Crystals of space group P3m1 that contain nitrogen: volumes per atom

Here are volumes per atom for 18 crystals of space group P3m1 that contain nitrogen. The calculations used PBEsol and were carried out in SIESTA. The mean atomic mass is not a result of the calculations. It follows from the formula.

| crystal | mean atomic mass (u) | volume per atom (Å³) |
|---|---|---|
| NbCr2CN2 | 39 | 8.98 |
| ZnGeN2 | 42 | 11.66 |
| ZrTaNb2N4 | 64 | 10.80 |
| InAlN2 | 42 | 13.04 |
| GaIn2As2N | 77 | 22.27 |
| AlInAsN | 58 | 19.07 |
| GaBN2 | 27 | 8.65 |
| Sc2GaInN4 | 41 | 13.91 |
| MgSiN2 | 20 | 11.00 |
| In5BP2N4 | 59 | 16.71 |
| HfNbN2 | 75 | 13.73 |
| Ga2PN | 46 | 15.80 |
| Ga2InN3 | 49 | 12.94 |
| GaIn3AsN3 | 66 | 17.39 |
| CdGeAsN | 68 | 19.60 |
| AlGaAsN | 46 | 16.33 |
| ZnSiN2 | 30 | 10.47 |
| Al2GaInN4 | 37 | 12.01 |

Crystals with a higher mean atomic mass mostly have a larger volume per atom as well. Compare ZrTaNb2N4 with Sc2GaInN4. The mean atomic mass of ZrTaNb2N4, 64 u, is higher than the 41 u of Sc2GaInN4. The volume per atom of ZrTaNb2N4, 10.80 Å³, is smaller than the 13.91 Å³ of Sc2GaInN4. This goes against the tendency. The volume per atom ranges from 8.65 Å³ for GaBN2 to 22.27 Å³ for GaIn2As2N. For the 5 crystals that contain arsenic, the volume per atom averages 18.93 Å³. For all others it averages 12.28 Å³.